### Calculated gap between filled and empty levels, maximum atomic spin moment and defect formation energy of point defects in crystals that contain oxygen

The following table contains 6 point defects in crystals that contain oxygen. For each, the gap between filled and empty levels, maximum atomic spin moment and defect formation energy were computed with PBEsol in the unnamed code.

```
crystal	crystal structure	defect	gap between filled and empty levels (eV)	max. spin moment of an atom (μB)	defect formation energy (eV)
CaMo2PbO8	I-4	Mo vacancy (site 2 of 2), cell of 23 atoms	0.572	0.65	14.8
BaMnO3	cubic perovskite	Ba vacancy, cell of 39 atoms	0.000	2.01	8.3
YSc2InO6	R3	In interstitial, cell of 41 atoms	0.321	0.07	6.2
Y2TaNbO8	C2	Nb-on-Y antisite (site 1 of 2), cell of 24 atoms	0.000	0.78	5.4
MgMnTeO6	P312	Te interstitial, cell of 28 atoms	0.000	2.22	3.9
YTaSi2O8	I-4m2	Ta-on-Si antisite (site 2 of 2), cell of 36 atoms	0.039	0.12	2.7
```

Crystals with a larger maximum atomic spin moment tend to have a smaller gap between filled and empty levels, although the relation is not strict. One departure from the trend concerns the Mo vacancy in CaMo2PbO8 and the In interstitial in YSc2InO6. With a maximum atomic spin moment of 0.65 μB, the Mo vacancy in CaMo2PbO8 lies above the In interstitial in YSc2InO6 at 0.07 μB, but its gap between filled and empty levels, 0.572 eV, is larger than that of the In interstitial in YSc2InO6, 0.321 eV. Only neutral defects are considered, and the energies refer to exchange of atoms with the pure elements.